Table of formation energy, maximum zone-centre phonon frequency without LO shift, density and elastic constant C12 for crystals of space group F-43m

Using SIESTA 5.4.2 with PBE, we calculated the formation energy, maximum zone-centre phonon frequency without LO shift, density and elastic constant C12 of 8 crystals of space group F-43m. The table summarises these values.

```
crystal	formation energy (eV/atom)	max. phonon at Γ, no LO shift (cm⁻¹)	density (g/cm³)	C12 (GPa)
NiCu2Sn	-0.01	200	9.0	132.77
LiIn2Ge	-0.02	201	5.5	42.36
LiCd2Ge	-0.09	183	6.4	58.85
NaLiSiH6	-0.14	1883	1.2	15.41
Cu2PdSn	-0.15	179	9.5	124.68
CaLiAlAg	-0.20	306	3.7	36.20
Ca2LiGe	-0.22	264	2.7	25.90
NaIn5S8	-0.70	343	4.1	49.16
```

Crystals with a higher maximum zone-centre phonon frequency without LO shift mostly have a lower density, although this is a tendency rather than a strict rule. Compare NaIn5S8 with Ca2LiGe. Although the maximum zone-centre phonon frequency without LO shift of NaIn5S8 (343 cm⁻¹) is higher than that of Ca2LiGe (264 cm⁻¹), the density of NaIn5S8 (4.1 g/cm³) is higher than that of Ca2LiGe (2.7 g/cm³). For the maximum zone-centre phonon frequency without LO shift, the two extremes are NaLiSiH6, at 1883 cm⁻¹, and Cu2PdSn, at 179 cm⁻¹. NiCu2Sn and LiIn2Ge have nearly the same maximum zone-centre phonon frequency without LO shift (200 cm⁻¹ and 201 cm⁻¹), yet their values of density differ clearly: 9.0 g/cm³ against 5.5 g/cm³.